# Computed band gaps of crystals of space group C2

Using GPAW with HSE06@PBE, I obtained band gaps for 13 crystals of space group C2. These are listed in the table. All structures used here had first been relaxed with PBEsol. The mean atomic mass is given by the formula and was not part of the calculations.

<table>
<tr><th>crystal</th><th>band gap (eV)</th><th>mean atomic mass (u)</th></tr>
<tr><td>AlGa2In2As5</td><td>1.0</td><td>77.1</td></tr>
<tr><td>Si3SnO8</td><td>5.4</td><td>27.6</td></tr>
<tr><td>Li6HS2Cl</td><td>4.3</td><td>14.2</td></tr>
<tr><td>Zr2Se3S</td><td>2.4</td><td>75.2</td></tr>
<tr><td>LaYNb2O8</td><td>5.6</td><td>45.1</td></tr>
<tr><td>Pb2CO6</td><td>1.3</td><td>58.0</td></tr>
<tr><td>MgGa2Se2S2</td><td>3.2</td><td>55.1</td></tr>
<tr><td>B3BiO6</td><td>5.3</td><td>33.7</td></tr>
<tr><td>Al5Ga2As7</td><td>2.1</td><td>57.1</td></tr>
<tr><td>Al3Ga2P5</td><td>2.3</td><td>37.5</td></tr>
<tr><td>SiSnSe4</td><td>1.8</td><td>77.1</td></tr>
<tr><td>Ga3In5P8</td><td>0.6</td><td>64.4</td></tr>
<tr><td>Si2SeS3</td><td>3.6</td><td>38.6</td></tr>
</table>

I find the largest band gap for LaYNb2O8 (5.6 eV) and the smallest for Ga3In5P8 (0.6 eV). The band gap and the mean atomic mass tend to move in opposite directions: a larger band gap usually comes with a lower mean atomic mass. LaYNb2O8 and Li6HS2Cl are an exception. LaYNb2O8 has the larger band gap (5.6 eV against 4.3 eV). Yet its mean atomic mass is higher, at 45.1 u against 14.2 u. I separated the 4 crystals that contain oxygen from the rest. Their mean band gap is 4.4 eV, that of the rest 2.4 eV.

Some of these crystals exist only on paper, and calculations like these do not show whether they can all be made.